# Results for crystals of space group C2/m: volume per atom and Poisson's ratio

For 9 crystals of space group C2/m, the volume per atom and Poisson's ratio were computed at the PBE+D3(BJ) level with the unnamed code. The table gives the results. The mean atomic mass listed here is derived from the formula rather than calculated.

```
crystal	mean atomic mass (u)	volume per atom (Å³)	Poisson's ratio
Zr3Se4S2	72.6	23.62	0.21
As2S3	49.2	20.49	0.19
Ba2LaNbO6	60.2	16.10	0.35
InTe	121.2	30.53	0.27
HfTaSi2O8	45.3	12.42	0.29
LiAsBr4	66.9	26.23	0.26
As2Te3	106.5	27.45	0.21
As2Se3	77.4	22.90	0.20
Hf3SnSe2S6	83.7	22.79	0.24
```

The Poisson's ratio is highest for Ba2LaNbO6 at 0.35 and lowest for As2S3 at 0.19. Sorting the crystals by volume per atom gives no recognizable pattern in the Poisson's ratio. Along As2S3 0.19, As2Se3 0.20, As2Te3 0.21, where a single element moves down its group, the Poisson's ratio rises steadily.